Sheets that contain antimony: ionisation energy, electron affinity and band gap

Below are ionisation energy, electron affinity and band gap of 7 sheets that contain antimony. We calculated them with VASP at the PBE level.

```
crystal        ionisation energy (eV)  electron affinity (eV)  band gap (eV)
Sc2Sb2Te3SeS2                     5.4                   4.648          0.719
Ge2SnSb6Te12                      4.9                   4.226          0.664
Bi2Sb2Te3SeS2                     5.4                   4.758          0.639
Sb4SeS5                           5.8                   5.209          0.632
AlSb                              5.0                   4.398          0.588
BiSb5Se9                          5.5                   5.000          0.500
MnBiSbSe4                         5.0                   4.666          0.382
```

Sb4SeS5 has the highest ionisation energy here (5.8 eV). Ge2SnSb6Te12 has the lowest (4.9 eV). Crystals with a larger electron affinity mostly have a higher ionisation energy as well. Compare MnBiSbSe4 (electron affinity 4.666 eV, ionisation energy 5.0 eV) with Sc2Sb2Te3SeS2 (electron affinity 4.648 eV, ionisation energy 5.4 eV). Here the crystal with the larger electron affinity has the lower ionisation energy.